This table holds calculated surface energy, density of states near the Fermi level and work function for 11 films that contain platinum. The calculations used PBEsol and were run in VASP.

| crystal | crystal structure | film | surface energy (J/m²) | DOS within 0.2 eV of the Fermi level (states/eV per atom) | work function (eV) |
|---|---|---|---|---|---|
| YPt(010) | Pnma | 6.7 Å | 1.5 | 0.56 | 3.82 |
| PtPb4(001) | Ccce | 6.7 Å | 0.6 | 0.59 | 3.83 |
| Li2GaPt(110) | F-43m | 8.5 Å | 1.1 | 0.38 | 3.91 |
| ZrPt(001) | Cmcm | 10.7 Å | 2.1 | 0.78 | 4.13 |
| MnPtSb(110) | half-Heusler | 4.3 Å | 1.2 | 0.70 | 4.49 |
| NiPtSi2(010) | Pmc2_1 | 17.3 Å | 2.3 | 0.43 | 4.77 |
| Ni2Pd3PtSi3(010) | Amm2 | 15.8 Å | 2.1 | 0.29 | 4.77 |
| CuPt(10-10) | R-3m | 5.4 Å | 2.1 | 0.81 | 5.20 |
| AlPt3(111) | Cu3Au type | 8.9 Å | 2.0 | 0.89 | 5.27 |
| PtRh(10-10) | R-3m | 6.3 Å | 2.4 | 1.79 | 5.34 |
| CoNi2Pt3(110) | P4/mmm | 5.7 Å | 2.5 | 1.64 | 5.36 |

The highest density of states near the Fermi level is found for PtRh(10-10), with 1.79 states/eV per atom. The lowest is found for Ni2Pd3PtSi3(010), with 0.29 states/eV per atom. Crystals with a higher density of states near the Fermi level mostly have a larger work function as well. The tendency does not hold for PtPb4(001) and Ni2Pd3PtSi3(010). Here PtPb4(001) has the higher density of states near the Fermi level, 0.59 states/eV per atom against 0.29 states/eV per atom, but a smaller work function, 3.83 eV against 4.77 eV. ZrPt(001) is another exception. It has the higher density of states near the Fermi level (0.78 states/eV per atom against 0.43 states/eV per atom for NiPtSi2(010)), but its work function is smaller: 4.13 eV against 4.77 eV.